Calculated formation energy, maximum zone-centre phonon frequency without LO shift and minimum optical phonon frequency: crystals of space group P4/mmm

This table covers 16 crystals of space group P4/mmm. For each crystal it gives formation energy, maximum zone-centre phonon frequency without LO shift and minimum optical phonon frequency, as calculated with SevenNet-l3i5 in SevenNet 0.13.0.

| crystal | formation energy (eV/atom) | max. phonon at Γ, no LO shift (cm⁻¹) | min. optical phonon at Γ (cm⁻¹) |
|---|---|---|---|
| RbKMg2F6 | -3.31 | 426 | 101 |
| Sr3HfTi2O9 | -3.20 | 739 | -197 |
| La2MgTiO6 | -3.16 | 699 | -115 |
| Sm2TiAlO6 | -3.11 | 700 | -62 |
| Ba2ScBiO6 | -2.37 | 570 | 72 |
| ScTaSn2O6 | -2.24 | 740 | -188 |
| HfRuPb2O6 | -1.72 | 755 | -106 |
| HfVN2 | -1.37 | 406 | 108 |
| HfVCN | -0.86 | 614 | -124 |
| HfTaC2 | -0.84 | 553 | 124 |
| Al2CoAg | -0.42 | 342 | 56 |
| GaInS2 | -0.41 | 240 | 63 |
| Mg4GeSn | -0.22 | 219 | 81 |
| NbAl5CuW | -0.21 | 341 | 67 |
| Fe3Pd2 | -0.11 | 353 | 40 |
| Al4CuAg | 0.04 | 308 | 102 |

At 0.04 eV/atom, Al4CuAg has the highest formation energy in the table. At the other end stands RbKMg2F6, with -3.31 eV/atom. Crystals with a higher maximum zone-centre phonon frequency without LO shift mostly have a lower formation energy. The rule has exceptions. The tendency fails for HfRuPb2O6 and RbKMg2F6. The maximum zone-centre phonon frequency without LO shift is 755 cm⁻¹ for HfRuPb2O6 and 426 cm⁻¹ for RbKMg2F6. The formation energy is -1.72 eV/atom for HfRuPb2O6 and -3.31 eV/atom for RbKMg2F6, so that of HfRuPb2O6 is higher. The 3 crystals that contain titanium have a mean formation energy of -3.16 eV/atom. For the others the mean is -1.08 eV/atom. Some phonon frequencies in the table may be negative. Each negative value represents an imaginary frequency. An imaginary frequency marks the structure as unstable in this form. A calculated crystal need not be one that can be made. Several of these exist only on paper.